# Crystals that contain scandium: shear modulus and minimum optical phonon frequency

Using MACE with MACE-MPA-0, shear modulus and minimum optical phonon frequency were computed for 12 crystals that contain scandium, and these values make up the table below. The mean atomic mass is not a calculated result: it follows directly from the formula.

```
crystal            mean atomic mass (u)  shear modulus (GPa)  min. optical phonon at Γ (cm⁻¹)
ScTiO3 (R3c)                         28                   64                              187
ScGaSi2O7 (C2)                       26                   68                              142
LaScCO (R3m)                         53                   62                              128
YScP2 (P4/mmm)                       49                   65                              114
ScAl4Ga3N8 (Cm)                      30                   93                              104
ScNi6AsP3 (P-6m2)                    51                   58                               87
ScBP2 (Cm)                           29                   35                               85
ScAgSO (P3m1)                        50                   16                               53
ScFePd (Imma)                        69                   40                               40
ScAu2BiO4 (P-3m1)                    89                   27                               35
NaScMn4As4 (C2/m)                    59                   27                              -47
Sc2AlBiO6 (R32)                      42                   36                             -201
```

At the top of the range stands ScAl4Ga3N8, with a shear modulus of 93 GPa. At the bottom stands ScAgSO, with 16 GPa. Next, set minimum optical phonon frequency against shear modulus. On the whole, the crystals with a higher minimum optical phonon frequency are those with a higher shear modulus. Against the tendency, ScAgSO combines a higher minimum optical phonon frequency than Sc2AlBiO6 (53 cm⁻¹ against -201 cm⁻¹) with a shear modulus that is lower (16 GPa against 36 GPa). We find a further exception in ScTiO3 and ScAl4Ga3N8. Although ScTiO3 has the higher minimum optical phonon frequency of the two, 187 cm⁻¹ compared with 104 cm⁻¹, its shear modulus (64 GPa) is lower than that of ScAl4Ga3N8 (93 GPa). Before reading the table further, recall the convention: a phonon frequency listed as negative is imaginary. Such a frequency tells us that this form of the structure is not stable.